Tabulated density of states near the Fermi level and net spin moment per atom of films that contain cobalt

For 6 films that contain cobalt, the density of states near the Fermi level and net spin moment per atom were calculated with RPBE in VASP 6.6.1. The values are collected in the following table. The structures were taken from an earlier relaxation with PBE.

```
crystal        crystal structure    film  DOS within 0.2 eV of the Fermi level (states/eV per atom)  net moment per atom (μB)
SrCo2As2(101)             I4/mmm  11.3 Å                                                      0.786                      0.00
CoCu2(001)                I4/mmm   5.6 Å                                                      0.865                      0.56
CoAg(11-20)              WC type   4.1 Å                                                      0.942                      0.93
Co2PdPt(110)                Pmmm   8.7 Å                                                      1.264                      1.16
Co2Rh(10-10)           CdI2 type  11.3 Å                                                      1.294                      1.40
CoRh(11-20)              WC type   8.0 Å                                                      1.327                      1.37
```

With 1.40 μB, the net spin moment per atom of Co2Rh(10-10) is the largest in the table. That of SrCo2As2(101), 0.00 μB, is the smallest. A crystal with a higher density of states near the Fermi level usually also has a larger net spin moment per atom, with some exceptions. One counterexample is CoRh(11-20), whose density of states near the Fermi level of 1.327 states/eV per atom is higher than that of Co2Rh(10-10) (1.294 states/eV per atom). Its net spin moment per atom of 1.37 μB is nevertheless smaller than the 1.40 μB found for Co2Rh(10-10).